For this report, the gap between filled and empty levels and defect formation energy of 6 point defects in crystals that contain phosphorus were calculated with PBE using VASP, and the results are collected in the following table.

```
crystal     crystal structure                                                                                       defect  gap between filled and empty levels (eV)  defect formation energy (eV)
Ga3As2P                  P3m1  P-on-As antisite (site 1 of 2), −0.75% biaxial strain in the (0001) plane, cell of 24 atoms                                       0.6                        −0.171
Ga5InAsP5                P3m1                                                          As-on-In antisite, cell of 48 atoms                                       0.3                         1.515
AlInAsP                  P3m1                                                           P-on-Al antisite, cell of 36 atoms                                       0.1                         2.473
BP                      I-4m2                         B vacancy, +1.6% biaxial strain in the (001) plane, cell of 31 atoms                                       0.0                         3.053
Al3Ga3AsP5                 Cm                                          Al vacancy (next to 1 As and 3 P), cell of 23 atoms                                       0.0                         4.412
Al6As3PN2                P31m                                                          Al-on-As antisite, cell of 36 atoms                                       0.0                         2.550
```

The gap between filled and empty levels and the defect formation energy appear to be inversely linked, since a larger gap between filled and empty levels generally comes with a lower defect formation energy in this set.